Minimum direct gap and ionisation energy of films that contain zinc

All values in the table are calculated results: the minimum direct gap and ionisation energy of 10 films that contain zinc, obtained with PBE in CP2K. For the crystal structures we relied on a previous relaxation done with PBEsol.

```
crystal           crystal structure    film  minimum direct gap (eV)  ionisation energy (eV)
K2ZnCdBi2(11-20)              P-6m2   9.6 Å                     0.63                   3.759
Mg4ZnO5(110)                   C2/m  11.3 Å                     1.75                   4.972
Zn2SiO4(110)                  I-42d  12.4 Å                     2.30                   7.718
SrZnCdAs2(11-20)               P3m1   8.6 Å                     0.61                   3.927
Zn2CdTe3(100)                 I-4m2  11.0 Å                     1.55                   5.090
Zn2GeO4(110)                  I-42d  12.6 Å                     2.19                   7.484
ZnO(10-10)                 wurtzite   8.4 Å                     1.07                   5.812
Zn4CdSe5(11-20)                 R3m   6.1 Å                     1.94                   5.566
ZnHgSeS(11-20)                  R3m   8.1 Å                     1.25                   5.711
ZnHgS2(11-20)                  P3m1   5.9 Å                     1.87                   5.981
```

When we compare the minimum direct gap with the ionisation energy, we see that a larger minimum direct gap usually comes with a higher ionisation energy. Mg4ZnO5(110) and ZnO(10-10) depart from this pattern. The minimum direct gap is larger for Mg4ZnO5(110) (1.75 eV) than for ZnO(10-10) (1.07 eV), yet the ionisation energy of Mg4ZnO5(110), at 4.972 eV, is lower than the 5.812 eV found for ZnO(10-10). The minimum direct gap ranges from 0.61 eV for SrZnCdAs2(11-20) up to 2.30 eV for Zn2SiO4(110). On average, the minimum direct gap is 1.18 eV for the 4 crystals that contain cadmium and 1.74 eV for the rest.